**Crystals of four elements and their calculated band gap on the k-point mesh and maximum atomic spin moment**

The following table reports calculated values of the band gap on the k-point mesh and maximum atomic spin moment for 13 crystals of four elements, obtained at the r2SCAN level in VASP. The geometries entering these calculations stem from an earlier relaxation with PBE+U. Gaps under 0.1 eV are given as zero.

```
crystal	structure	gap on the k-point mesh (eV)	max. spin moment of an atom (μB)
KVPbO4	Pnma	3.4	0.00
KLi4VO5	P-1	2.3	0.00
VMn2BiO6	Cmcm	1.7	4.47
RbBe3FeF9	P1	1.3	3.73
K2CoNiO3	C2/c	1.1	2.55
LiVAs2O7	P2_1	1.0	1.84
K3Mn2FeF9	P6_3/mmc	1.0	4.58
Fe2BiAsO6	Cmc2_1	0.8	3.62
Mn7Cr4CoO16	C222	0.8	4.46
VCoP2O8	P2_1/m	0.1	2.76
V2NiAg2F14	C2/m	0.0	1.76
Sr2CoAu2O6	I4/mmm	0.0	2.35
CaCr2P2O10	Fddd	0.0	2.40
```

For the 4 crystals that contain potassium, the mean band gap on the k-point mesh comes to 1.9 eV, and for the remaining crystals to 0.6 eV. No consistent connection between the maximum atomic spin moment and the band gap on the k-point mesh emerges from these data.